This table holds calculated substitution energy, distance to the site's neighbours and change in volume per atom for 11 point defects in crystals that contain phosphorus. The method is r2SCAN+D3(BJ), the unnamed program.

| crystal | crystal structure | defect | substitution energy (eV) | mean distance to neighbours (Å) | change in volume (%) |
|---|---|---|---|---|---|
| BaZn2P2 | I4/mmm | Se-doped, cell of 25 atoms | -0.3 | 2.6312 | 1.0 |
| Al4As3P | Amm2 | Hg-doped, cell of 64 atoms | 2.4 | 2.5746 | 0.6 |
| TiPBr | P3m1 | Ge-doped, cell of 27 atoms | 2.2 | 2.5686 | -0.2 |
| TaNbP2 | Imm2 | Si-doped, cell of 36 atoms | 1.7 | 2.5561 | 0.3 |
| Cu3PSe4 | I-42m | Sb-doped, cell of 40 atoms | 0.0 | 2.5545 | 2.0 |
| Al5As2P3 | I-4m2 | Zn-doped, cell of 50 atoms | 1.7 | 2.4235 | -0.1 |
| AlGaPN | R3m | Se-doped, cell of 28 atoms | -0.2 | 2.4037 | 1.8 |
| GaIn3AsP3 | Cm | Zn-doped, cell of 32 atoms | 0.8 | 2.3925 | -1.7 |
| CdSiP2 | I-42d | Ga-doped, cell of 32 atoms | 0.8 | 2.3329 | 0.8 |
| Zn2PN3 | Cmc2_1 | Se-doped, cell of 36 atoms | 4.1 | 2.3108 | 4.7 |
| Al3GaP2N2 | P3m1 | Zn-doped, cell of 32 atoms | 0.3 | 2.1136 | -0.8 |

The change in volume per atom does not follow the distance to the site's neighbours in any clear way here.